Crystals that contain lanthanum: mean nearest-neighbour distance and bulk modulus

Table contents: mean nearest-neighbour distance and bulk modulus of 8 crystals that contain lanthanum, from PET-MAD-S 1.6 calculations performed with UPET.

| crystal | structure | mean nearest-neighbour distance (Å) | bulk modulus (GPa) |
|---|---|---|---|
| LaCd2Ru2B | P4/mmm | 2.46 | 128.05 |
| LaAs | rock salt | 3.08 | 61.31 |
| Cs2NaLaCl6 | Fm-3m | 2.96 | 19.56 |
| La5AsN4 | C2/m | 2.59 | 84.96 |
| La2Al3Ga3Pd2Pt2 | P-3m1 | 2.70 | 103.15 |
| LaSc3 | Fm-3m | 3.29 | 39.60 |
| La3CdHg2 | P-3m1 | 3.33 | 50.48 |
| La2BrNF2 | P-6m2 | 2.54 | 74.90 |

The mean nearest-neighbour distance ranges from 2.46 Å for LaCd2Ru2B to 3.33 Å for La3CdHg2. In most cases the mean nearest-neighbour distance is smaller where the bulk modulus is higher. La2Al3Ga3Pd2Pt2 deviates from this trend: its bulk modulus (103.15 GPa) exceeds that of La2BrNF2 (74.90 GPa), yet its mean nearest-neighbour distance (2.70 Å) is larger than that of La2BrNF2 (2.54 Å).